**Shear modulus, mean nearest-neighbour distance and elastic constant C13 of crystals that contain barium**

Calculated data: shear modulus, mean nearest-neighbour distance and elastic constant C13 of 14 crystals that contain barium. Method: MACE-MPA-0. Program: MACE. Mean atomic mass does not depend on the calculations. The formula fixes it.

| crystal | structure | shear modulus (GPa) | mean nearest-neighbour distance (Å) | C13 (GPa) | mean atomic mass (u) |
|---|---|---|---|---|---|
| BaAu4As2 | R-3m | 10 | 2.79 | 33.59 | 153.6 |
| BaCdPt | P-6m2 | 12 | 3.02 | 25.59 | 148.3 |
| Ba3ZnP2Te | P4/mmm | 17 | 2.87 | 11.99 | 95.3 |
| BaY2FeO6 | R-3 | 25 | 2.13 | 21.63 | 46.7 |
| BaCa3Sb2O | I4mm | 25 | 2.81 | 20.89 | 73.9 |
| BaGaGeH | P3m1 | 27 | 2.18 | 22.24 | 70.2 |
| BaSrCa2Sb2O | I4mm | 28 | 2.84 | 22.44 | 80.7 |
| BaFe2BiP | I4mm | 32 | 2.51 | 53.61 | 97.8 |
| Ba2TaPbO6 | P4/mmm | 56 | 2.26 | 63.34 | 75.9 |
| BaSr2Ru3O9 | P4/mmm | 59 | 2.16 | 133.62 | 50.7 |
| BaBe3O4 | P-62c | 68 | 1.74 | 50.98 | 28.5 |
| Ba3Zr2PbO9 | P-3m1 | 72 | 2.31 | 87.96 | 63.0 |
| Ba2TiSnO6 | P4/mmm | 90 | 2.20 | 90.51 | 53.7 |
| Ba4TaNbAl2O12 | I4/mmm | 94 | 2.16 | 98.38 | 53.5 |

A higher elastic constant C13 mostly goes with a higher shear modulus in this table. BaAu4As2 goes against this: its elastic constant C13 is higher than that of BaY2FeO6 (33.59 GPa against 21.63 GPa), yet its shear modulus is lower (10 GPa against 25 GPa). Mean elastic constant C13: 65.53 GPa for the 9 crystals that contain oxygen, 29.40 GPa for the rest. Some of these crystals exist only on paper. Calculations of this kind cannot tell which ones can be made.